For 10 crystals of space group I4mm that contain oxygen, we calculated the band gaps with PBEsol, using GPAW. The results are collected in the table. The structures used here come from an earlier relaxation with PBE, not with the method of the present calculations. The column with the mean atomic mass was not calculated in the simulations but taken from the formula of each crystal.

| crystal | band gap (eV) | mean atomic mass (u) |
|---|---|---|
| TiSnPb2O6 | 2.09 | 68 |
| Ca4BiPO | 1.06 | 59 |
| BaTi2PbO6 | 2.11 | 54 |
| WMoO5 | 0.00 | 51 |
| NbWO5 | 0.00 | 51 |
| TaNbO5 | 1.24 | 51 |
| WGeO5 | 1.76 | 48 |
| VWO5 | 0.00 | 45 |
| CaLaGaO4 | 3.36 | 45 |
| WSiO5 | 1.42 | 42 |

The band gap is practically the same for TiSnPb2O6 (2.09 eV) and for BaTi2PbO6 (2.11 eV). Even so, the mean atomic mass of TiSnPb2O6 is 68 u and that of BaTi2PbO6 is 54 u. The mean atomic mass does not follow the band gap in any clear way here. On average, the band gap is 0.64 eV for the 5 crystals that contain tungsten. For the remaining crystals it is 1.97 eV.

Keep in mind that these results do not show whether every crystal here can actually be made, and some are known only from calculations.